The table below lists the Debye temperature and volume per atom of 18 crystals of space group Cmmm, all calculated with PET-OMat-S in UPET 0.3.1.

```
crystal,elastic Debye temperature (K),volume per atom (Å³)
LaPd2Pt3,255,18.91
NbAl6W,516,15.57
ZnAg3,201,17.12
LaNi2Cu3,324,15.04
ZrHfV2N4,605,10.64
Zr2HfN3,545,11.97
Y2MgNiCu,270,20.98
Ge3SnSe4,267,23.98
NiCu9Pt2,321,12.42
TaMoO4,471,12.43
TaW,261,17.07
TaNbAl10Pt4,325,15.52
Hf4TiCrN6,528,11.05
V8N5,673,10.13
Y2MgCdNi,252,23.44
Ta3VO8,457,11.99
CaZn3Pd2,296,17.89
Fe7Co,465,11.43
```

The volume per atom and the Debye temperature mostly move in opposite directions here, with a larger volume per atom usually meaning a lower Debye temperature. The tendency does not hold for NbAl6W and NiCu9Pt2. Although NbAl6W has a larger volume per atom (15.57 Å³ against 12.42 Å³), its Debye temperature (516 K) is higher than that of NiCu9Pt2 (321 K).